**Crystals that contain osmium compared by density, volume per atom and formation energy**

Calculated values of density, volume per atom and formation energy for 10 crystals that contain osmium are collected in the table. The calculations used PBE in VASP 6.6.1. The mean atomic mass needs no calculation of the crystal, since the formula fixes it. PBE usually gives volumes slightly larger than measured, and so densities slightly too low. Not all of these crystals are known to exist outside calculations. Results of this kind do not show which ones can be made.

| crystal | structure | mean atomic mass (u) | density (g/cm³) | volume per atom (Å³) | formation energy (eV/atom) |
|---|---|---|---|---|---|
| CuOsO3 | R-3c | 60.4 | 9.4 | 10.635 | -0.705 |
| Cu2IrOsO6 | R-3 | 60.6 | 9.4 | 10.686 | -0.654 |
| MgHfOs2C4 | P4mm | 78.9 | 10.7 | 12.191 | 0.359 |
| Sr2MnOsO6 | P4/mmm | 51.6 | 7.0 | 12.233 | -1.995 |
| MgZrOs2C4 | P4mm | 68.0 | 9.2 | 12.278 | 0.332 |
| OsSi | P2_13 | 109.2 | 13.2 | 13.763 | -0.357 |
| Al3Os2 | I4/mmm | 92.3 | 11.0 | 13.957 | -0.490 |
| RuOs3 | Imm2 | 167.9 | 19.7 | 14.145 | -0.011 |
| Zn4GaAgOs2 | R-3m | 102.4 | 11.6 | 14.670 | 0.278 |
| ZrOs | CsCl type | 140.7 | 13.2 | 17.670 | -0.570 |

On the whole, the crystals with a higher mean atomic mass are also those with a larger volume per atom, with some exceptions. Against the trend, the volume per atom of Cu2IrOsO6 (10.686 Å³) is smaller than that of Sr2MnOsO6 (12.233 Å³), even though the mean atomic mass of Cu2IrOsO6 is higher, 60.6 u against 51.6 u. Of the crystals in the table, ZrOs has the largest volume per atom, 17.670 Å³, and CuOsO3 the smallest volume per atom, 10.635 Å³. The 3 crystals that contain oxygen have a mean volume per atom of 11.185 Å³, the others one of 14.096 Å³.